# Computed density and formation energy for crystals that contain tungsten

Calculations with rev-vdW-DF2 in VASP 6.6.1 gave the density and formation energy of 7 crystals that contain tungsten, which are listed in the table. Mean atomic masses were taken from the chemical formulas, not from the calculations.

```json
[
  {"crystal": "WSn3SeS7 (P3m1)", "density (g/cm³)": 5.3, "formation energy (eV/atom)": -0.45, "mean atomic mass (u)": 70},
  {"crystal": "NbWS4 (P-6m2)", "density (g/cm³)": 6.0, "formation energy (eV/atom)": -1.08, "mean atomic mass (u)": 67},
  {"crystal": "WMoTe4 (Pmmn)", "density (g/cm³)": 8.6, "formation energy (eV/atom)": -0.16, "mean atomic mass (u)": 132},
  {"crystal": "W4PI (P4mm)", "density (g/cm³)": 13.6, "formation energy (eV/atom)": 0.21, "mean atomic mass (u)": 149},
  {"crystal": "VWMo2S8 (Imm2)", "density (g/cm³)": 5.4, "formation energy (eV/atom)": -1.02, "mean atomic mass (u)": 57},
  {"crystal": "WMoS4 (P-3m1)", "density (g/cm³)": 6.3, "formation energy (eV/atom)": -1.00, "mean atomic mass (u)": 68},
  {"crystal": "Hf2WSiO8 (P3m1)", "density (g/cm³)": 3.8, "formation energy (eV/atom)": -2.67, "mean atomic mass (u)": 58}
]
```

Of all entries, W4PI gave the highest formation energy (0.21 eV/atom) and Hf2WSiO8 the lowest (-2.67 eV/atom). Crystals with a higher formation energy mostly had a higher mean atomic mass as well. VWMo2S8 (formation energy -1.02 eV/atom, mean atomic mass 57 u) and NbWS4 (formation energy -1.08 eV/atom, mean atomic mass 67 u) did not fit: the crystal with the higher formation energy had the lower mean atomic mass.